7 point defects in crystals that contain zinc were calculated with r2SCAN in VASP. The table gives their change in volume per atom, maximum gap near the Fermi level and distance to the site's neighbours.

```
crystal       crystal structure                                           defect  change in volume (%)  max. gap near the Fermi level (eV)  mean distance to neighbours (Å)
ZnI2O6                     P2_1                                           25% Si                 -6.78                               3.048                             1.62
Zn2BeS3                    P3m1                                         5.56% In                  1.68                               2.640                             2.55
ZnSnO3                      R3c                       Si-doped, cell of 40 atoms                 -3.03                               2.010                             1.85
Zn2SeS                     P3m1                       Cd-doped, cell of 36 atoms                  1.42                               1.966                             2.57
ZnTe                      I-4m2  25% Cl, +1.2% biaxial strain in the (001) plane                 -1.46                               1.410                             2.63
Zn3CdTe2S2                 Cmm2                                         12.5% As                 -1.69                               0.947                             2.44
Mg2Zn2Hg3Te7                 Cm                                         14.3% Sb                 -0.42                               0.319                             2.75
```

The maximum gap near the Fermi level and the distance to the site's neighbours tend to move in opposite directions across the table. Compare Cd-doped Zn2SeS with Zn3CdTe2S2 with 12.5% As: maximum gap near the Fermi level 1.966 eV and 0.947 eV, distance to the site's neighbours 2.57 Å and 2.44 Å. Here the larger maximum gap near the Fermi level comes with the larger distance to the site's neighbours. Averaged over the 3 crystals that contain tellurium, the maximum gap near the Fermi level is 0.892 eV. The remaining entries average 2.416 eV.